Set: 8 crystals that contain tantalum. Quantities: formation energy and volume per atom. Source: PBEsol calculations in VASP. The mean atomic mass was not computed in these runs. It is set by the composition.

```
crystal      structure  mean atomic mass (u)  formation energy (eV/atom)  volume per atom (Å³)
TaVSe5          Pmc2_1                 89.54                      -0.327                  23.8
TaNb3BiAsP2       Pmm2                100.69                      -0.558                  17.6
Ta2Mo             Fmmm                152.62                      -0.071                  16.8
Sr2TaBiO6       P2_1/c                 66.12                      -2.531                  14.7
Ta3Nb4VC4         P3m1                 84.45                      -0.569                  13.4
NaTaO3             R-3                 50.39                      -2.700                  12.9
TaNb2N5         Cmc2_1                 54.60                      -1.073                  12.7
TaV3B4              Cm                 47.13                      -0.856                   9.5
```

A higher mean atomic mass usually goes with a higher formation energy in this table. The trend fails for Sr2TaBiO6 against TaV3B4. Mean atomic mass: 66.12 u and 47.13 u. Formation energy: -2.531 eV/atom and -0.856 eV/atom. The formation energy of Sr2TaBiO6 is lower despite the higher mean atomic mass. Of all entries, Ta2Mo shows the highest formation energy, -0.071 eV/atom. At the other end is NaTaO3, with -2.700 eV/atom. Whether each crystal can be made is not known from these calculations. Some are paper structures only.